Point defects in crystals that contain silicon and their change in volume per atom and distance to the site's neighbours

For 13 point defects in crystals that contain silicon, we calculated the change in volume per atom and distance to the site's neighbours with PBE as implemented in VASP 6.6.1.

| crystal | crystal structure | defect | change in volume (%) | mean distance to neighbours (Å) |
|---|---|---|---|---|
| Ca2Mg3Si | R-3m | Ga-doped, cell of 24 atoms | 1.13 | 3.02 |
| HfTaSi | Amm2 | 12.5% Y | 1.35 | 2.96 |
| HfTiMo2Si4 | Pmm2 | 25% Ge | 1.84 | 2.89 |
| Si6GeSn5 | P3m1 | Sb-doped, cell of 36 atoms | 0.59 | 2.72 |
| AlW2Si3 | P4mm | Ge-doped, cell of 24 atoms | 0.71 | 2.71 |
| NiPd2Pt5Si8 | Pm | 12.5% Ga | 0.82 | 2.64 |
| Si | Cmcm | Sb-doped, cell of 36 atoms | 1.43 | 2.60 |
| VNiSi | P-62m | 11.1% Sb | 3.31 | 2.54 |
| CoNi3Si8 | P4/mmm | Al-doped, cell of 48 atoms | 2.32 | 2.52 |
| Si4SnC5 | I-4m2 | 10% B | 1.77 | 2.09 |
| TaSiC2 | P3m1 | 5.56% N, +4.5% biaxial strain in the (0001) plane | 0.26 | 2.08 |
| MoSiN2 | P3m1 | 11.1% Sn | 2.98 | 2.07 |
| SiC | P6_3mc | 16.7% P | -1.11 | 1.86 |

Across the table, the distance to the site's neighbours spans from 1.86 Å for SiC with 16.7% P up to 3.02 Å for Ga-doped Ca2Mg3Si. For these crystals, knowing the change in volume per atom says little about the distance to the site's neighbours. The mean distance to the site's neighbours is 2.01 Å among the 3 crystals that contain carbon and 2.67 Å among the others.